Here we turn to 11 crystals that contain zinc. Their formation energy, mean nearest-neighbour distance and density, as calculated with MACE-MPA-0+D3(BJ) in MACE 0.3.16, are listed in the table that follows. These calculations do not show whether each crystal here can be made, and a few of them exist only on paper.

| crystal | structure | formation energy (eV/atom) | mean nearest-neighbour distance (Å) | density (g/cm³) |
|---|---|---|---|---|
| ZnGa2S4 | I-42m | -0.828 | 2.31 | 3.82 |
| ZnCO3 | R-3c | -1.608 | 1.46 | 4.31 |
| Zn2NCl | Pna2_1 | -0.558 | 2.03 | 4.45 |
| ZnSnP2 | I-42d | -0.172 | 2.41 | 4.52 |
| Mg2ZnCdO4 | Pm | -2.084 | 1.99 | 4.65 |
| Zn2Be3Cd2Se7 | R3m | -0.603 | 2.33 | 5.12 |
| ZnSn2O3 | P4/nmm | -1.387 | 2.16 | 5.71 |
| ZnSnTe2 | R3m | -0.214 | 2.69 | 5.77 |
| Zn2GeSn2O8 | C2/m | -1.695 | 1.96 | 5.88 |
| ZnPbTeSe | R3m | -0.315 | 2.68 | 6.15 |
| Zn3AlGa2Tl3O12 | Cm | -1.634 | 1.98 | 7.45 |

The table suggests that the formation energy generally follows the mean nearest-neighbour distance: crystals whose mean nearest-neighbour distance is larger mostly have a formation energy that is higher too. Mg2ZnCdO4 is one case that doesn't fit. Its mean nearest-neighbour distance of 1.99 Å is larger than the 1.46 Å of ZnCO3. Its formation energy of -2.084 eV/atom is lower than the -1.608 eV/atom of ZnCO3. In the table, ZnSnTe2 has the largest mean nearest-neighbour distance and ZnCO3 the smallest, with values of 2.69 Å and 1.46 Å respectively.